Substitution energy, maximum gap near the Fermi level, change in volume per atom and distance to the site's neighbours for a set of oxygen-doped crystals

Calculated substitution energy, maximum gap near the Fermi level, change in volume per atom and distance to the site's neighbours are tabulated for 7 oxygen-doped crystals. Calculations were done with PBE in GPAW.

```
crystal   crystal structure                     defect  substitution energy (eV)  max. gap near the Fermi level (eV)  change in volume (%)  mean distance to neighbours (Å)
ZnGeN2                  R3m  O-doped, cell of 28 atoms                     −1.24                                0.20                  1.88                            2.120
Ge3N4                P6_3/m  O-doped, cell of 28 atoms                     −0.78                                1.19                  1.79                            1.939
Si3Ge3N8               Imm2  O-doped, cell of 28 atoms                     −0.79                                2.12                  1.24                            2.044
BN                 wurtzite  O-doped, cell of 36 atoms                      3.08                                5.08                  0.70                            1.677
Si3N4                 I-43d  O-doped, cell of 28 atoms                      0.75                                3.57                  0.98                            1.841
Si2GeN4                 R3m  O-doped, cell of 28 atoms                     −0.76                                1.74                  1.60                            1.971
Ge5SnN8                R-3m  O-doped, cell of 28 atoms                     −1.73                                0.54                  1.73                            2.130
```

A larger maximum gap near the Fermi level mostly goes with a smaller change in volume per atom here. Compare O-doped Ge3N4 (maximum gap near the Fermi level 1.19 eV, change in volume per atom 1.79 %) with O-doped Ge5SnN8 (maximum gap near the Fermi level 0.54 eV, change in volume per atom 1.73 %). O-doped Ge3N4 has the larger maximum gap near the Fermi level, yet the larger change in volume per atom. Of all entries, O-doped BN has the largest maximum gap near the Fermi level (5.08 eV) and O-doped ZnGeN2 the smallest (0.20 eV).

Defect energies are for neutral defects, with atoms exchanged with the pure elements.